Calculated minimum direct gap and electron affinity of films with (100) faces

The table that follows reports the minimum direct gap and electron affinity of 14 films with (100) faces, each calculated with PBEsol in VASP 6.6.1. The calculations start from structures that had already been relaxed with PBE.

| crystal | crystal structure | film | minimum direct gap (eV) | electron affinity (eV) |
|---|---|---|---|---|
| Mg2Ti3O8(100) | C2/m | 4.9 Å | 2.778 | 2.6 |
| Al3AsP2(100) | I-4m2 | 3.9 Å | 2.129 | 3.8 |
| SnO2(100) | rutile | 12.1 Å | 1.271 | 6.7 |
| KClO3(100) | Pnma | 20.7 Å | 5.350 | 1.2 |
| LaVO4(100) | I4_1/amd | 11.3 Å | 3.056 | 4.2 |
| AlGa2SbAs2(100) | I-4m2 | 4.2 Å | 1.009 | 4.0 |
| YAl3N4(100) | C2/m | 19.8 Å | 1.209 | 2.6 |
| SiO2(100) | Pna2_1 | 5.1 Å | 5.587 | 2.8 |
| Al3AsN2(100) | Imm2 | 9.9 Å | 1.327 | 3.9 |
| ZrO2(100) | P4_2/nmc | 3.6 Å | 3.654 | 2.8 |
| RbCuTe(100) | P4/nmm | 11.8 Å | 0.583 | 2.3 |
| ZnSO4(100) | I-4 | 10.0 Å | 4.261 | 4.1 |
| ZrGeO4(100) | Cmmm | 6.6 Å | 1.595 | 6.3 |
| Ta2O5(100) | Cmmm | 7.7 Å | 3.097 | 4.0 |

No clear connection between the electron affinity and the minimum direct gap emerges from these values. Of the entries, 9 crystals contain oxygen, and their mean minimum direct gap is 3.405 eV, whereas the remaining crystals average 1.251 eV.